Computed volume per atom, degree of spin polarisation near the Fermi level, Fermi velocity and net spin moment per atom for crystals that contain iron

The following table gives calculated values for 12 crystals that contain iron. The volume per atom, degree of spin polarisation near the Fermi level, Fermi velocity and net spin moment per atom were computed with rev-vdW-DF2, and all runs were performed with VASP 6.6.1.

| crystal | structure | volume per atom (Å³) | degree of spin polarisation (%) | mean Fermi velocity (×10⁵ m/s) | net moment per atom (μB) |
|---|---|---|---|---|---|
| FeI2 | P-3m1 | 30.39 | 96.82 | 1.00 | 1.33 |
| FeBr2 | P-3m1 | 24.21 | 100.00 | 1.23 | 1.33 |
| FeCl2 | R-3m | 20.40 | 100.00 | 1.50 | 1.33 |
| FeNiAsCl | Pmm2 | 17.85 | 40.12 | 1.62 | 0.66 |
| FeCo3 | Pmm2 | 10.76 | 47.77 | 2.18 | 1.75 |
| FeNiTeSe | Pmm2 | 19.51 | 38.12 | 2.59 | 0.38 |
| FePd | CsCl type | 13.80 | 86.04 | 2.74 | 1.69 |
| CrFeSe2 | P-4m2 | 18.69 | 2.46 | 2.79 | 0.64 |
| FeNi | WC type | 10.97 | 46.10 | 3.10 | 1.53 |
| FeNi2 | I4/mmm | 10.87 | 54.10 | 3.49 | 1.24 |
| ZnFeO2 | P4/mmm | 10.17 | 59.12 | 3.65 | 0.74 |
| FeSe | zinc blende | 18.07 | 20.37 | 4.06 | 0.31 |

The largest volume per atom in the table belongs to FeI2 (30.39 Å³), the smallest to ZnFeO2 (10.17 Å³). Crystals with a larger volume per atom tend to have a lower Fermi velocity, although the relation is not strict. FeSe and FeCo3 form an exception: the larger volume per atom belongs to FeSe (18.07 Å³, compared with 10.76 Å³), whereas its Fermi velocity (4.06 ×10⁵ m/s) is higher than that of FeCo3 (2.18 ×10⁵ m/s).